Consider the 6 point defects in crystals that contain molybdenum in the table below, whose density of states near the Fermi level, distance to the site's neighbours and change in volume per atom have been obtained from PBE calculations run in the unnamed code.

```
crystal     crystal structure                      defect  DOS within 0.4 eV of the Fermi level (states/eV per atom)  mean distance to neighbours (Å)  change in volume (%)
K2RuMoO6               P4/mmm  Ga-doped, cell of 40 atoms                                                      0.334                            2.025                   0.2
WMo4                     C2/m                    3.57% Ta                                                      0.594                            2.766                   0.4
TiMoSi                   Ima2                    12.5% Ta                                                      0.764                            2.962                   0.7
MoSi3C4                    Cm   P-doped, cell of 32 atoms                                                      0.253                            1.868                  -0.4
W2MoSi4Ge2               Imm2  Bi-doped, cell of 27 atoms                                                      0.218                            2.788                   4.0
VMoN2                P6_3/mmc  Co-doped, cell of 32 atoms                                                      0.423                            2.121                   0.3
```

As a rule, though not without exceptions, a larger change in volume per atom goes together with a larger distance to the site's neighbours in this table. A case that runs against it is Bi-doped W2MoSi4Ge2, whose change in volume per atom of 4.0 % exceeds the 0.7 % of TiMoSi with 12.5% Ta, while its distance to the site's neighbours of 2.788 Å is smaller than the value for TiMoSi with 12.5% Ta, 2.962 Å. The change in volume per atom ranges from -0.4 % for P-doped MoSi3C4 up to 4.0 % for Bi-doped W2MoSi4Ge2.